## Table of work function and surface energy for films with (100) faces

I computed the work function and surface energy of 17 films with (100) faces at the PBEsol level with GPAW, and the table below summarizes the values.

```
crystal	crystal structure	film	work function (eV)	surface energy (J/m²)
MgCuP(100)	Pnma	12.9 Å	2.54	1.0
W2Mo3(100)	C2/m	7.0 Å	4.22	3.6
AlCuAg(100)	C2/m	6.6 Å	4.65	1.2
Sc2InNi2(100)	P4/mbm	3.5 Å	3.21	1.6
InCuAg2(100)	I-4m2	4.0 Å	4.28	1.0
FeNi(100)	P4/nmm	3.7 Å	4.41	2.8
TaNi3(100)	Pmmn	8.4 Å	4.94	2.6
CoNiB2(100)	Pmn2_1	8.9 Å	5.36	3.1
LaCo2Ge2(100)	I4/mmm	4.0 Å	3.99	1.6
TiSi(100)	Cmmm	16.3 Å	3.87	1.7
NiAg2Sn(100)	P4/nmm	8.4 Å	4.49	1.1
Ca4SbPO(100)	I4mm	11.3 Å	3.06	0.9
Sn7Se5S2(100)	C2/m	8.4 Å	4.63	0.4
Nb2C(100)	Pnma	21.7 Å	3.35	3.4
GaSb(100)	I-4m2	16.3 Å	4.27	0.5
In2WMoAs2(100)	C2/m	4.7 Å	4.19	0.9
TaNbSb2(100)	Imm2	5.5 Å	4.30	1.8
```

CoNiB2(100) has the largest work function in the table, at 5.36 eV, while the smallest work function, 2.54 eV, belongs to MgCuP(100). I could not identify a clear trend linking the work functions to the surface energies in this set. For W2Mo3(100) and In2WMoAs2(100) I obtain nearly equal work functions (4.22 eV and 4.19 eV) but distinctly different surface energies, namely 3.6 J/m² and 0.9 J/m².